Electron affinity, ionisation energy and band gap for a set of films that contain sulfur

Listed below are 10 films that contain sulfur. For each, the electron affinity, ionisation energy and band gap were obtained by calculation with WC in GPAW. The geometries on which these values rest were obtained by relaxation with PBEsol.

```
crystal,crystal structure,film,electron affinity (eV),ionisation energy (eV),band gap (eV)
Ge3TeSeS(11-20),P3m1,5.9 Å,4.118,4.67,0.552
B2CS(11-20),R3m,8.7 Å,4.195,4.75,0.554
SnS(010),Pnma,4.0 Å,3.855,5.06,1.203
GaInS2(100),Pmn2_1,9.4 Å,4.383,5.66,1.277
Pb2SeS(110),P4/mmm,6.0 Å,3.081,4.38,1.300
Zn2TeS(11-20),R3m,6.1 Å,3.728,5.52,1.796
Na3PSeS3(001),–,"14 Å, Se at the surface",3.633,5.76,2.131
MgS(001),rock salt,7.8 Å,2.760,5.57,2.808
BaCaS2(11-20),R-3m,4.2 Å,1.629,4.49,2.863
Li2S(110),antifluorite,8.0 Å,1.725,5.33,3.609
```

The largest band gap in the table belongs to Li2S(110), with 3.609 eV, and the smallest to Ge3TeSeS(11-20), with 0.552 eV. The band gap and the electron affinity tend to move in opposite directions across the table. A counterexample is provided by GaInS2(100) and Ge3TeSeS(11-20). The band gap is 1.277 eV for GaInS2(100) and 0.552 eV for Ge3TeSeS(11-20), so that of GaInS2(100) is larger. The electron affinity is 4.383 eV for GaInS2(100) and 4.118 eV for Ge3TeSeS(11-20), so that of GaInS2(100) is larger.